# Volume per atom, net spin moment per atom and lattice parameter c for a set of crystals of space group Pbam that contain germanium

The table below lists the volume per atom, net spin moment per atom and lattice parameter c of 9 crystals of space group Pbam that contain germanium, calculated with PBE in VASP 6.6.1.

```
crystal,volume per atom (Å³),net moment per atom (μB),c (Å)
Mn5Ge2Sn,13.98,1.4,3.667
Mn5SiGe2,12.41,1.2,3.797
Fe5Si2Ge,11.21,0.6,3.865
Ca5Fe2Ge2,24.73,0.5,4.184
FeRh4Ge2Sn,15.16,0.3,3.963
FeRh4Ge3,14.21,0.3,3.955
Ta4CoPt6Ge2,15.94,0.2,3.880
Sc4Ni2Pt5Ge2,16.30,0.0,4.049
Fe2Rh3Ge3,13.71,0.0,4.062
```

Lattice parameter c and net spin moment per atom run roughly against each other: the crystals with a larger lattice parameter c mostly have a smaller net spin moment per atom. An exception is found for Ca5Fe2Ge2 and Ta4CoPt6Ge2: Ca5Fe2Ge2 has the larger lattice parameter c of the two (4.184 Å against 3.880 Å), yet its net spin moment per atom is larger (0.5 μB against 0.2 μB). Of all entries, Ca5Fe2Ge2 has the largest lattice parameter c, at 4.184 Å, while Mn5Ge2Sn has the smallest lattice parameter c, at 3.667 Å. PBE usually gives volumes slightly larger than measured, and so densities slightly too low.